**Table of band gap, effective electron mass, Young's modulus and Debye temperature for crystals of space group P-43m**

Using tblite and GFN1-xTB, we obtained the band gap, effective electron mass, Young's modulus and Debye temperature of 11 crystals of space group P-43m, listed in the table that follows.

| crystal | band gap (eV) | electron mass (mₑ) | Young's modulus (GPa) | elastic Debye temperature (K) |
|---|---|---|---|---|
| B4As3P | 1.431 | 0.360 | 305.1 | 725.2 |
| Cu3AgBr4 | 2.099 | 0.428 | 25.5 | 154.3 |
| B4AsP3 | 1.843 | 0.439 | 311.7 | 866.7 |
| SiC7 | 4.644 | 0.507 | 683.9 | 1584.0 |
| SiGe3C4 | 2.993 | 0.518 | 284.7 | 688.6 |
| Cu3AgCl4 | 1.728 | 0.547 | 28.6 | 188.4 |
| GeC7 | 4.478 | 0.569 | 676.9 | 1340.4 |
| CuAg3Br4 | 2.261 | 0.598 | 18.5 | 125.0 |
| InB3N4 | 3.833 | 0.648 | 318.2 | 807.0 |
| Ag4Br3Cl | 2.623 | 0.737 | 15.1 | 113.4 |
| Ag4BrCl3 | 2.642 | 0.864 | 15.5 | 121.7 |

The Young's modulus ranges from 15.1 GPa for Ag4Br3Cl to 683.9 GPa for SiC7. The Young's modulus and the Debye temperature largely go together in this set: a higher Young's modulus usually comes with a higher Debye temperature. Compare InB3N4 and B4AsP3. InB3N4 has the higher Young's modulus, 318.2 GPa against 311.7 GPa, yet the Debye temperature of InB3N4, at 807.0 K, is lower than the 866.7 K of B4AsP3. The mean Young's modulus is 548.5 GPa among the 3 entries that contain carbon and 129.8 GPa among those that do not.